## Tabulated bulk modulus, lattice parameter a and elastic constant C33 for crystals of space group P4mm that contain nitrogen

Collected below are the bulk modulus, lattice parameter a and elastic constant C33 of 10 crystals of space group P4mm that contain nitrogen, obtained from MACE-MPA-0 calculations carried out with MACE.

| crystal | bulk modulus (GPa) | a (Å) | C33 (GPa) |
|---|---|---|---|
| HfTiCN | 268.0 | 3.1581 | 509.79 |
| ZrHfTi2N4 | 260.2 | 3.1403 | 469.06 |
| ZrNb5CN5 | 291.6 | 3.1486 | 417.45 |
| HfNbCr2N2 | 265.1 | 3.1166 | 407.44 |
| ZrTi2TaN4 | 263.8 | 3.1045 | 393.85 |
| Ta3W3N4 | 294.8 | 3.0565 | 323.36 |
| YSc4InN6 | 172.3 | 3.2765 | 266.51 |
| Zn2Ni3Pd3N2 | 171.0 | 3.9784 | 261.47 |
| YSc2InN4 | 168.7 | 3.3159 | 248.61 |
| Ba2ZrHfN4 | 107.2 | 4.1502 | 143.05 |

Of the crystals listed, Ba2ZrHfN4 has the largest lattice parameter a, at 4.1502 Å, and Ta3W3N4 the smallest, at 3.0565 Å. Crystals with a higher bulk modulus tend to have a smaller lattice parameter a. The tendency is not without exceptions. Thus ZrNb5CN5 has a higher bulk modulus than ZrTi2TaN4 (291.6 GPa against 263.8 GPa), yet its lattice parameter a is larger: 3.1486 Å compared with 3.1045 Å. A close match in bulk modulus does not guarantee a similar lattice parameter a. For YSc4InN6 and Zn2Ni3Pd3N2, the bulk modulus is 172.3 GPa and 171.0 GPa, whereas the lattice parameter a is 3.2765 Å and 3.9784 Å.